Point defects in crystals that contain selenium: maximum shift of a host atom and outward shift of the neighbours

Below are maximum shift of a host atom and outward shift of the neighbours of 19 point defects in crystals that contain selenium. All values were calculated in MACE 0.3.16 with MACE-MPA-0+D3(BJ).

```json
[
  {"crystal": "Mo2TeSeS2", "crystal structure": "P3m1", "defect": "Te vacancy, cell of 23 atoms", "max. shift of a host atom (Å)": 0.036, "mean outward shift of neighbours (Å)": -0.029},
  {"crystal": "Ga3InSe3S", "crystal structure": "P3m1", "defect": "Se-on-S antisite, cell of 32 atoms", "max. shift of a host atom (Å)": 0.041, "mean outward shift of neighbours (Å)": 0.040},
  {"crystal": "MgAl2Se2S2", "crystal structure": "I4_1md", "defect": "Al vacancy, cell of 27 atoms", "max. shift of a host atom (Å)": 0.132, "mean outward shift of neighbours (Å)": 0.009},
  {"crystal": "W2Se3S", "crystal structure": "P-3m1", "defect": "W vacancy (next to 6 Se), cell of 35 atoms", "max. shift of a host atom (Å)": 0.125, "mean outward shift of neighbours (Å)": -0.119},
  {"crystal": "WMoSe2S2", "crystal structure": "P-6m2", "defect": "Se vacancy, cell of 23 atoms", "max. shift of a host atom (Å)": 0.059, "mean outward shift of neighbours (Å)": -0.052},
  {"crystal": "In2CuAgSe4", "crystal structure": "I-4", "defect": "Ag vacancy, cell of 31 atoms", "max. shift of a host atom (Å)": 0.254, "mean outward shift of neighbours (Å)": -0.250},
  {"crystal": "Ga4Se3S", "crystal structure": "P3m1", "defect": "Ga-on-Se antisite (site 1 of 3), cell of 32 atoms", "max. shift of a host atom (Å)": 0.077, "mean outward shift of neighbours (Å)": 0.051},
  {"crystal": "WSeS", "crystal structure": "–", "defect": "S-on-W antisite, sheet, cell of 36 atoms", "max. shift of a host atom (Å)": 0.118, "mean outward shift of neighbours (Å)": 0.042},
  {"crystal": "ThSeO", "crystal structure": "P4/nmm", "defect": "O vacancy, cell of 23 atoms", "max. shift of a host atom (Å)": 0.064, "mean outward shift of neighbours (Å)": 0.064},
  {"crystal": "Ga2SeS", "crystal structure": "P-6m2", "defect": "S vacancy, cell of 31 atoms", "max. shift of a host atom (Å)": 0.181, "mean outward shift of neighbours (Å)": -0.181},
  {"crystal": "MgHgTeSe", "crystal structure": "R3m", "defect": "Mg vacancy, cell of 27 atoms", "max. shift of a host atom (Å)": 0.366, "mean outward shift of neighbours (Å)": -0.083},
  {"crystal": "Mo2TeSe3", "crystal structure": "P3m1", "defect": "Se vacancy (site 1 of 3), cell of 23 atoms", "max. shift of a host atom (Å)": 0.123, "mean outward shift of neighbours (Å)": 0.064},
  {"crystal": "Ga4TeSeS2", "crystal structure": "P3m1", "defect": "S vacancy (site 1 of 2), cell of 31 atoms", "max. shift of a host atom (Å)": 0.249, "mean outward shift of neighbours (Å)": -0.249},
  {"crystal": "WMoSeS3", "crystal structure": "Cm", "defect": "Mo vacancy, cell of 35 atoms", "max. shift of a host atom (Å)": 0.184, "mean outward shift of neighbours (Å)": -0.129},
  {"crystal": "GaIn3Te2Se2", "crystal structure": "P3m1", "defect": "Se vacancy (next to 3 In), cell of 31 atoms", "max. shift of a host atom (Å)": 0.320, "mean outward shift of neighbours (Å)": -0.317},
  {"crystal": "W4TeSe7", "crystal structure": "Pm", "defect": "Se vacancy (site 7 of 7), cell of 23 atoms", "max. shift of a host atom (Å)": 0.100, "mean outward shift of neighbours (Å)": -0.040},
  {"crystal": "Bi2Sb2Te3Se3", "crystal structure": "C2/m", "defect": "Bi-on-Sb antisite, cell of 30 atoms", "max. shift of a host atom (Å)": 0.110, "mean outward shift of neighbours (Å)": 0.058},
  {"crystal": "ZnCd3Te2Se2", "crystal structure": "Cmm2", "defect": "Cd vacancy (site 1 of 2), cell of 31 atoms", "max. shift of a host atom (Å)": 0.377, "mean outward shift of neighbours (Å)": -0.269},
  {"crystal": "GaIn3Se4", "crystal structure": "P3m1", "defect": "In vacancy (site 2 of 3), cell of 31 atoms", "max. shift of a host atom (Å)": 1.611, "mean outward shift of neighbours (Å)": -0.413}
]
```

- The In vacancy in GaIn3Se4 has the largest maximum shift of a host atom (1.611 Å), the Te vacancy in Mo2TeSeS2 the smallest maximum shift of a host atom (0.036 Å).
- As the maximum shift of a host atom rises, the outward shift of the neighbours mostly falls.
- Compared with the Te vacancy in Mo2TeSeS2, the Se vacancy in Mo2TeSe3 has the larger maximum shift of a host atom (0.123 Å against 0.036 Å), yet its outward shift of the neighbours of 0.064 Å is larger than the -0.029 Å of the Te vacancy in Mo2TeSeS2.